I calculated the density and mean nearest-neighbour distance of 7 crystals that contain oxygen with revM06. The program used was VASP. The results are collected in the table.

| crystal | structure | density (g/cm³) | mean nearest-neighbour distance (Å) |
|---|---|---|---|
| Al2O3 | R-3c | 4.036 | 1.8483 |
| Al3GaO6 | R3 | 4.712 | 1.8599 |
| AlGaO3 | R3c | 5.348 | 1.8724 |
| AlGa3O6 | R3 | 5.911 | 1.8930 |
| Ga2O3 | R-3c | 6.440 | 1.9157 |
| LaAlO3 | cubic perovskite | 6.541 | 2.0502 |
| HgO | wurtzite | 10.557 | 2.2148 |

The highest density in the table belongs to HgO (10.557 g/cm³). The lowest density belongs to Al2O3 (4.036 g/cm³). The order of the crystals by density is the same as their order by mean nearest-neighbour distance. This holds for every crystal in the table.